For 8 point defects in crystals that contain tellurium, maximum gap near the Fermi level and distance to the site's neighbours were calculated with PBE in GPAW. The table sums up what came out.

| crystal | crystal structure | defect | max. gap near the Fermi level (eV) | mean distance to neighbours (Å) |
|---|---|---|---|---|
| Na2Te | Pnma | P-doped, cell of 24 atoms | 1.25 | 3.14 |
| Bi2Sb4Te6Se3 | – | 25% Sn, sheet | 0.43 | 3.02 |
| CdTe | R3m | 25% Cl, +1% biaxial strain in the (111) plane | 0.49 | 2.84 |
| GaInTeSe | – | 25% Cd, sheet | 0.40 | 2.78 |
| Cd2TeS | P-4m2 | As-doped, cell of 32 atoms | 0.36 | 2.61 |
| Zn4TeSe3 | P-43m | Li-doped, cell of 32 atoms | 1.09 | 2.56 |
| Zn4Te3S | P-43m | 25% Cu | 0.94 | 2.53 |
| Zn4Te2SeS | P3m1 | B-doped, cell of 32 atoms | 0.53 | 2.26 |

P-doped Na2Te comes out on top for maximum gap near the Fermi level with 1.25 eV, while As-doped Cd2TeS sits at the bottom with 0.36 eV. We could not find any clear link between maximum gap near the Fermi level and distance to the site's neighbours in these results.